**Computed minimum optical phonon frequency and bulk modulus across crystals that contain carbon**

The minimum optical phonon frequency and bulk modulus of 6 crystals that contain carbon follow, all computed in MACE 0.3.16 with MACE-MPA-0.

| crystal | min. optical phonon at Γ (cm⁻¹) | bulk modulus (GPa) |
|---|---|---|
| TiTa2CN2 (Pm) | 97 | 244 |
| WMoC (Pna2_1) | 86 | 338 |
| HfTa2C3 (P-3m1) | 101 | 353 |
| Al8Si3C3 (Cm) | 84 | 101 |
| HfTiC (Cmmm) | 55 | 182 |
| V3Ge2Sn2C3 (P3m1) | 31 | 93 |

Crystals with a higher bulk modulus tend to have a higher minimum optical phonon frequency as well. Compare WMoC with TiTa2CN2: the bulk modulus of WMoC is higher at 338 GPa (against 244 GPa), but its minimum optical phonon frequency of 86 cm⁻¹ is lower than the 97 cm⁻¹ of TiTa2CN2. The bulk modulus ranges from 93 GPa for V3Ge2Sn2C3 to 353 GPa for HfTa2C3.